For 20 crystals that contain cobalt, we calculate the density and volume per atom with EAM, running the calculations in LAMMPS 22 Jul 2025, and collect the results in the table below. The mean atomic mass is simple arithmetic on the formula, not an output of the calculations.

<table>
<tr><th>crystal</th><th>structure</th><th>mean atomic mass (u)</th><th>density (g/cm³)</th><th>volume per atom (Å³)</th></tr>
<tr><td>FeCo2</td><td>P-6m2</td><td>57.90</td><td>8.58</td><td>11.2</td></tr>
<tr><td>FeCoNi</td><td>P3m1</td><td>57.82</td><td>8.60</td><td>11.2</td></tr>
<tr><td>FeCoNi2</td><td>R-3m</td><td>58.04</td><td>8.67</td><td>11.1</td></tr>
<tr><td>Fe2Co2Ni7Cu</td><td>P-4m2</td><td>58.66</td><td>8.74</td><td>11.1</td></tr>
<tr><td>Co3Cu</td><td>Cu3Au type</td><td>60.09</td><td>8.84</td><td>11.3</td></tr>
<tr><td>CoCu2</td><td>CdI2 type</td><td>62.01</td><td>8.88</td><td>11.6</td></tr>
<tr><td>CoNiCu2</td><td>Pmmm</td><td>61.18</td><td>8.92</td><td>11.4</td></tr>
<tr><td>Co9CuAg2</td><td>Pm</td><td>67.47</td><td>9.11</td><td>12.3</td></tr>
<tr><td>CoCu2Ag</td><td>Pmm2</td><td>73.47</td><td>9.16</td><td>13.3</td></tr>
<tr><td>Co3Pd</td><td>C2/m</td><td>70.80</td><td>9.59</td><td>12.3</td></tr>
<tr><td>Ti2TaCo8W</td><td>P3m1</td><td>77.67</td><td>9.94</td><td>13.0</td></tr>
<tr><td>CoAg3</td><td>P-6m2</td><td>95.64</td><td>10.13</td><td>15.7</td></tr>
<tr><td>CoPd</td><td>C2/m</td><td>82.68</td><td>10.43</td><td>13.2</td></tr>
<tr><td>TaCo3</td><td>Cu3Au type</td><td>89.44</td><td>12.04</td><td>12.3</td></tr>
<tr><td>Fe2CoCu3Pt2</td><td>Pmm2</td><td>93.93</td><td>12.98</td><td>12.0</td></tr>
<tr><td>Co3Ni3Pt2</td><td>C2/m</td><td>92.88</td><td>13.20</td><td>11.7</td></tr>
<tr><td>Co2PdPt</td><td>P4/mmm</td><td>104.84</td><td>13.40</td><td>13.0</td></tr>
<tr><td>FeCoPt2</td><td>Pmm2</td><td>126.23</td><td>16.28</td><td>12.9</td></tr>
<tr><td>Fe2CoPt5</td><td>P4/mmm</td><td>143.25</td><td>17.75</td><td>13.4</td></tr>
<tr><td>CoPt4</td><td>I4/m</td><td>167.85</td><td>19.68</td><td>14.2</td></tr>
</table>

With a mean atomic mass of 95.64 u against 93.93 u, CoAg3 and Fe2CoCu3Pt2 look alike, yet their volumes per atom differ clearly: 15.7 Å³ for CoAg3, 12.0 Å³ for Fe2CoCu3Pt2. Crystals with a higher mean atomic mass mostly have a larger volume per atom as well.

With a mean atomic mass of 93.93 u, Fe2CoCu3Pt2 outranks CoCu2Ag at 73.47 u. Its volume per atom, however, comes out smaller: 12.0 Å³ for Fe2CoCu3Pt2 against 13.3 Å³ for CoCu2Ag. On average, the volume per atom comes to 13.8 Å³ for the 3 crystals that contain silver and to 12.2 Å³ for the rest. These calculations do not show whether all of these crystals can actually be made, and some of them exist only on paper.